Calculated work function and density of states near the Fermi level of films that contain titanium

This table holds 11 films that contain titanium. For each one it gives the work function and density of states near the Fermi level, as calculated with PBEsol in GPAW. The atomic positions and cells had been relaxed with r2SCAN before these runs.

```json
[
  {"crystal": "ZrTi2N3(10-10)", "crystal structure": "P-3m1", "film": "10.6 Å", "work function (eV)": 4.0, "DOS within 0.2 eV of the Fermi level (states/eV per atom)": 0.49},
  {"crystal": "Ti3MoN2(010)", "crystal structure": "Imm2", "film": "8.3 Å", "work function (eV)": 3.6, "DOS within 0.2 eV of the Fermi level (states/eV per atom)": 0.87},
  {"crystal": "Ti2VN3(001)", "crystal structure": "I4/mmm", "film": "18.8 Å", "work function (eV)": 3.3, "DOS within 0.2 eV of the Fermi level (states/eV per atom)": 0.53},
  {"crystal": "TiAu4(101)", "crystal structure": "I4/m", "film": "6.7 Å", "work function (eV)": 4.9, "DOS within 0.2 eV of the Fermi level (states/eV per atom)": 0.71},
  {"crystal": "TiTaSi4(110)", "crystal structure": "F222", "film": "6.2 Å", "work function (eV)": 4.2, "DOS within 0.2 eV of the Fermi level (states/eV per atom)": 0.63},
  {"crystal": "TiMoC2(10-10)", "crystal structure": "R-3m", "film": "5.3 Å", "work function (eV)": 4.2, "DOS within 0.2 eV of the Fermi level (states/eV per atom)": 0.56},
  {"crystal": "TiTa2C3(001)", "crystal structure": "Immm", "film": "14.0 Å", "work function (eV)": 4.1, "DOS within 0.2 eV of the Fermi level (states/eV per atom)": 0.32},
  {"crystal": "Ti6NO2(11-20)", "crystal structure": "P-31m", "film": "10.2 Å", "work function (eV)": 3.4, "DOS within 0.2 eV of the Fermi level (states/eV per atom)": 1.10},
  {"crystal": "Ti3Sn(0001)", "crystal structure": "P6_3/mmc", "film": "4.7 Å", "work function (eV)": 4.3, "DOS within 0.2 eV of the Fermi level (states/eV per atom)": 1.98},
  {"crystal": "Hf2TiC3(001)", "crystal structure": "I4/mmm", "film": "13.5 Å", "work function (eV)": 4.1, "DOS within 0.2 eV of the Fermi level (states/eV per atom)": 0.16},
  {"crystal": "Ti2Mo3(100)", "crystal structure": "C2/m", "film": "12.7 Å", "work function (eV)": 3.5, "DOS within 0.2 eV of the Fermi level (states/eV per atom)": 1.16}
]
```

In this table, the density of states near the Fermi level and the work function show no clear relation.